Point defects in crystals that contain molybdenum: distance to the site's neighbours and change in volume per atom

I calculated the distance to the site's neighbours and change in volume per atom of 10 point defects in crystals that contain molybdenum with MACE-MPA-0 in MACE 0.3.16, and the table below lists the results.

\begin{tabular}{lrrrr}
\hline
crystal & crystal structure & defect & mean distance to neighbours (Å) & change in volume (\%) \\
\hline
WMoO6 & P4mm & 4.17\% N & 1.76 & 1.11 \\
MoSi7C8 & R3m & 3.57\% Ga & 2.00 & 0.35 \\
Ti2Mo5 & Fmmm & 20\% Ta & 2.82 & 2.69 \\
Ti3Al2Mo3C4 & P3m1 & 16.7\% Mn & 1.94 & -1.47 \\
HfVMo2 & P2/m & 12.5\% Ta & 2.99 & 0.85 \\
Ta3Mo3N4 & P4mm & 12.5\% P & 2.53 & 8.93 \\
W2MoSi6 & C222 & Mn-doped, cell of 36 atoms & 2.56 & -0.86 \\
TiAl3Mo3 & R3 & Zr-doped, cell of 35 atoms & 2.83 & 1.09 \\
Re2MoO9 & Cmmm & P-doped, cell of 24 atoms & 2.12 & 4.91 \\
AlMoB & Cmcm & 25\% Ga & 2.39 & 0.20 \\
\hline
\end{tabular}

The distance to the site's neighbours ranges from 1.76 Å for WMoO6 with 4.17% N to 2.99 Å for HfVMo2 with 12.5% Ta. Knowing the change in volume per atom of a crystal in this table tells me little about its distance to the site's neighbours. The change in volume per atom hardly differs between WMoO6 with 4.17% N (1.11 %) and Zr-doped TiAl3Mo3 (1.09 %), while the distance to the site's neighbours does, 1.76 Å against 2.83 Å.